## Table of maximum atomic spin moment, work function and density of states near the Fermi level for films with (110) faces that contain silver

The table lists the maximum atomic spin moment, work function and density of states near the Fermi level of 6 films with (110) faces that contain silver, calculated with PBE in VASP.

<table>
<tr><th>crystal</th><th>crystal structure</th><th>film</th><th>max. spin moment of an atom (μB)</th><th>work function (eV)</th><th>DOS within 0.2 eV of the Fermi level (states/eV per atom)</th></tr>
<tr><td>Li3Mn2Ag5(110)</td><td>–</td><td>11 Å, Mn at the surface</td><td>4.03</td><td>4.2</td><td>0.50</td></tr>
<tr><td>Al2CoAg(110)</td><td>P4/mmm</td><td>4.1 Å</td><td>0.67</td><td>4.5</td><td>0.63</td></tr>
<tr><td>Co2CuAg(110)</td><td>P4mm</td><td>5.7 Å</td><td>1.87</td><td>4.6</td><td>0.76</td></tr>
<tr><td>NiAg2Pd(110)</td><td>Pmmm</td><td>4.6 Å</td><td>0.66</td><td>4.9</td><td>1.02</td></tr>
<tr><td>MnGaNiAg(110)</td><td>P4mm</td><td>4.0 Å</td><td>3.82</td><td>4.3</td><td>0.90</td></tr>
<tr><td>Fe2CoAg(110)</td><td>Pmmm</td><td>6.4 Å</td><td>2.82</td><td>4.7</td><td>1.13</td></tr>
</table>

The largest maximum atomic spin moment in the table is found for Li3Mn2Ag5(110) (4.03 μB), the smallest for NiAg2Pd(110) (0.66 μB). Crystals with a larger work function tend to have a smaller maximum atomic spin moment. Against this tendency, the maximum atomic spin moment of Fe2CoAg(110) (2.82 μB) is larger than that of Al2CoAg(110) (0.67 μB), even though the work function of Fe2CoAg(110) (4.7 eV) is larger than that of Al2CoAg(110) (4.5 eV).